Listed here are lattice parameter a and formation energy for 7 crystals of space group P3. The values were obtained from calculations with r2SCAN in GPAW 26.7.0.

```
crystal        a (Å)  formation energy (eV/atom)
ZrHf2W3N6      5.244                      −1.148
Zr2HfW3N6      5.250                      −1.154
Cd6Te4SeS      7.779                      −0.618
Ta2Nb3VN6      5.169                      −1.295
Ba2SrSi6N2O12  7.515                      −2.855
Ta2WN3         5.177                      −0.952
Si2GeSnO8      5.219                      −2.216
```

Cd6Te4SeS shows the largest lattice parameter a of the table and Ta2Nb3VN6 the smallest. Across the table, the formation energy shows no clear dependence on the lattice parameter a.